**Results for crystals of space group Pm: formation energy, volume per atom and minimum direct gap**

Values of formation energy, volume per atom and minimum direct gap for 15 crystals of space group Pm are given below. They were calculated with VASP 6.6.1 at the PBEsol level.

| crystal | formation energy (eV/atom) | volume per atom (Å³) | minimum direct gap (eV) |
|---|---|---|---|
| ZnCd2HgSe4 | −0.475 | 26.869 | 0.1 |
| Si2Sn | 0.126 | 24.350 | 0.2 |
| Pb6Te2Se3S | −0.475 | 29.522 | 0.3 |
| Ga7BAs8 | −0.226 | 21.336 | 0.4 |
| Al6Sb2AsP3 | −0.342 | 23.544 | 0.6 |
| Cd4Se3S | −0.570 | 27.347 | 0.6 |
| MgZn4Hg3S8 | −0.618 | 21.851 | 0.7 |
| MgCd3Sn2O8 | −1.632 | 12.262 | 0.9 |
| HfSi4PbN8 | −0.781 | 12.271 | 1.0 |
| YGa2BN4 | −0.661 | 11.409 | 1.7 |
| Ti3Si3N8 | −1.265 | 11.812 | 1.8 |
| YScGa2N4 | −1.076 | 13.451 | 1.9 |
| TaSbO5 | −2.106 | 13.784 | 2.0 |
| GaAl3N4 | −1.293 | 10.688 | 3.4 |
| ZrTiSi2O8 | −2.995 | 18.843 | 4.3 |

The volume per atom ranges from 10.688 Å³ for GaAl3N4 to 29.522 Å³ for Pb6Te2Se3S. Crystals with a larger volume per atom mostly have a smaller minimum direct gap. An exception: ZrTiSi2O8 has a larger volume per atom than YGa2BN4 (18.843 Å³ against 11.409 Å³), yet its minimum direct gap of 4.3 eV is larger than the 1.7 eV of YGa2BN4. Averaged over the 3 crystals that contain selenium, the volume per atom is 27.913 Å³. Over the remaining crystals it is 16.300 Å³.